Here are 14 crystals of space group Pmm2 that contain arsenic with their mean nearest-neighbour distance, formation energy and bulk modulus. The values come from PBEsol calculations run in VASP. The mean atomic mass is taken from the formula, not from any of the calculations.

```
crystal	mean atomic mass (u)	mean nearest-neighbour distance (Å)	formation energy (eV/atom)	bulk modulus (GPa)
GaInAsN	68	2.173	-0.0237	91
Ga4As3P	67	2.405	-0.3298	73
In6As4PN	86	2.450	-0.0983	64
Al4SbAs2P	51	2.466	-0.3519	70
Al8BiAs7	59	2.474	-0.3411	68
Al2Ga2SbAs3	67	2.482	-0.2877	65
Al3GaSbAs3	62	2.494	-0.2962	66
Ga2In2SbAs2P	84	2.503	-0.1813	59
GaIn3As4	89	2.548	-0.2117	58
Nb2AsP	73	2.548	-0.9164	191
AlGaIn2Sb2As2	90	2.579	-0.1518	54
In4SbAs2P	95	2.617	-0.1485	54
AlGaIn2Sb3As	96	2.628	-0.1011	50
In4SbAs3	101	2.660	-0.1511	52
```

Going up in mean atomic mass, the bulk modulus mostly goes down: a higher mean atomic mass tends to come with a lower bulk modulus. Nb2AsP doesn't fit that tendency. Its mean atomic mass is higher than that of Al8BiAs7 (73 u against 59 u), yet its bulk modulus is higher (191 GPa against 68 GPa). Of all the crystals listed, Nb2AsP has the highest bulk modulus and AlGaIn2Sb3As the lowest bulk modulus: 191 GPa and 50 GPa, respectively.